Using VASP with SCAN, we calculated the gap between filled and empty levels and maximum atomic spin moment of 9 point defects in crystals that contain silicon, and the results are collected in the table. Prior to these calculations, r2SCAN was used to relax the structures.

| crystal | crystal structure | defect | gap between filled and empty levels (eV) | max. spin moment of an atom (μB) |
|---|---|---|---|---|
| SnSiO4 | C222_1 | Ga-doped, cell of 24 atoms | 0.000 | 0.15 |
| SiGe3O8 | C2 | 16.7% Bi | 0.794 | 0.29 |
| HfSiC2 | R3m | La-doped, cell of 28 atoms | 0.772 | 0.39 |
| ScTaSi2O8 | I-4m2 | Ga-doped, cell of 36 atoms | 0.000 | 0.13 |
| Si5GeN8 | Cc | N vacancy (site 4 of 8), cell of 27 atoms | 1.097 | 0.18 |
| Al2SiO5 | P-1 | Zn-doped, cell of 32 atoms | 0.130 | 0.33 |
| SiC | R3m | 12.5% Li | 0.000 | 0.29 |
| SiS2 | I-42d | Cu-doped, cell of 24 atoms | 0.000 | 0.16 |
| SiO2 | C2 | 12.5% N | 1.545 | 0.60 |

Maximum atomic spin moment and gap between filled and empty levels tend to rise together here: where the maximum atomic spin moment is larger, the gap between filled and empty levels is usually larger too. Consider Zn-doped Al2SiO5 and the N vacancy in Si5GeN8. Although the maximum atomic spin moment of Zn-doped Al2SiO5 is larger (0.33 μB against 0.18 μB), its gap between filled and empty levels is smaller: 0.130 eV against 1.097 eV.